The following table gathers 8 crystals of 5 elements, together with their volume per atom, density and effective hole mass as calculated at the PBE level in VASP.

| crystal | structure | volume per atom (Å³) | density (g/cm³) | hole mass (mₑ) |
|---|---|---|---|---|
| Mg2Zn2TeSe2S | P-42_1m | 25.7 | 4.008 | 0.42 |
| Al2In2SbAs2P | C2 | 27.1 | 4.498 | 0.11 |
| BaSrTiSnO6 | Pmmm | 13.4 | 6.030 | 1.12 |
| AlGaIn2Te2S2 | C2 | 30.0 | 4.471 | 0.44 |
| K2SnPbICl5 | Pmmm | 38.7 | 3.037 | 0.15 |
| LaScTiSnO6 | F-43m | 12.9 | 5.732 | 0.91 |
| AlGaIn2As2P2 | P1 | 25.0 | 4.466 | 0.10 |
| ScAlGa2In2N6 | Cm | 13.4 | 5.420 | 0.70 |

Crystals with a larger volume per atom tend to have a lower density. Not every pair follows the trend. Compare Al2In2SbAs2P and AlGaIn2As2P2: the volume per atom is 27.1 Å³ for Al2In2SbAs2P and 25.0 Å³ for AlGaIn2As2P2, while the density is 4.498 g/cm³ and 4.466 g/cm³, so here the density is higher for the crystal whose volume per atom is larger. The density is highest for BaSrTiSnO6, at 6.030 g/cm³, and lowest for K2SnPbICl5, at 3.037 g/cm³.